Table of net spin moment per atom and mean nearest-neighbour distance for crystals of space group Cm

Below are calculated net spin moment per atom and mean nearest-neighbour distance for 9 crystals of space group Cm. Method: PBEsol, program: VASP 6.6.1.

```
crystal,net moment per atom (μB),mean nearest-neighbour distance (Å)
LiCrSeS,0.000,2.4583
ZrTiCu2,0.039,2.6191
Al4Co2Pt,0.049,2.4513
CoNi2Ag3,0.428,2.4978
Hf2MnAs2,0.429,2.5553
Mn3InAuO8,0.690,1.9197
CoNiCu,0.706,2.4213
Fe2CoNiB2,0.837,2.0935
Co2Ni,1.290,2.4329
```

The largest net spin moment per atom belongs to Co2Ni (1.290 μB), the smallest to LiCrSeS (0.000 μB). Net spin moment per atom and mean nearest-neighbour distance tend to move in opposite directions here. The crystals with a larger net spin moment per atom mostly show a smaller mean nearest-neighbour distance.

This does not hold for Co2Ni and Mn3InAuO8, though: the net spin moment per atom of Co2Ni is larger (1.290 μB compared with 0.690 μB), yet its mean nearest-neighbour distance is larger than that of Mn3InAuO8 (2.4329 Å compared with 1.9197 Å). For the 4 crystals that contain nickel, the net spin moment per atom averages 0.815 μB. The others average 0.241 μB.